## Table of effective electron mass, minimum direct gap and effective hole mass: crystals of three elements

For 9 crystals of three elements, effective electron mass, minimum direct gap and effective hole mass were calculated with PW91, using Quantum ESPRESSO. The table gives the results.

| crystal | electron mass (mₑ) | minimum direct gap (eV) | hole mass (mₑ) |
|---|---|---|---|
| NbCu3Se4 (P-43m) | 1.105 | 1.80 | 0.636 |
| Zn3SeS2 (P3m1) | 0.139 | 1.41 | 0.319 |
| InBN2 (P3m1) | 0.167 | 0.80 | 0.361 |
| Ga2AsP (P-4m2) | 0.051 | 0.77 | 0.118 |
| VCu3Se4 (P-43m) | 1.563 | 1.17 | 0.610 |
| MgSnAs2 (I-42d) | 0.042 | 0.37 | 0.100 |
| BaLiBi (P-6m2) | 0.075 | 0.40 | 0.096 |
| ScAlN2 (R-3m) | 0.381 | 2.60 | 0.495 |
| MgSiAs2 (I-42d) | 0.357 | 1.27 | 0.213 |

- Of all entries, ScAlN2 shows the largest minimum direct gap (2.60 eV) and MgSnAs2 the smallest (0.37 eV).
- As a rule, where the minimum direct gap is larger, the effective hole mass is larger too.
- Zn3SeS2 and VCu3Se4 go against this. Zn3SeS2 has the larger minimum direct gap (1.41 eV against 1.17 eV), yet its effective hole mass is smaller: 0.319 mₑ against 0.610 mₑ.
- The same break shows for MgSiAs2 against InBN2. With the larger minimum direct gap, 1.27 eV against 0.80 eV, MgSiAs2 still has an effective hole mass that is smaller, 0.213 mₑ against 0.361 mₑ.